## Crystals that contain bismuth and their computed Fermi velocities

We computed Fermi velocities with LDA in FLEUR for 8 crystals that contain bismuth, and the table gives the results. The structures used here had already been relaxed with PBEsol. The mean atomic mass in the table is not a calculated result: it follows directly from the chemical formula.

```
crystal     structure  mean Fermi velocity (×10⁵ m/s)  mean atomic mass (u)
ScBi        rock salt                           6.351                 127.0
VCdBi2           R-3m                           3.424                 145.3
Lu2BiP           R-3m                           5.456                 147.5
CaHgBi   half-Heusler                           4.793                 149.9
CaTlBi   half-Heusler                           6.082                 151.1
PdBi2          I4/mmm                           8.850                 174.8
HfCdBi2          R-3m                           7.075                 177.2
PtBi        NiAs type                           9.004                 202.0
```

On the whole, the mean atomic mass follows the Fermi velocity: a crystal with a higher Fermi velocity usually has a higher mean atomic mass. The tendency does not hold for ScBi and CaHgBi. The Fermi velocity is 6.351 ×10⁵ m/s for ScBi and 4.793 ×10⁵ m/s for CaHgBi, while the mean atomic mass is 127.0 u and 149.9 u respectively, so the mean atomic mass of ScBi is lower.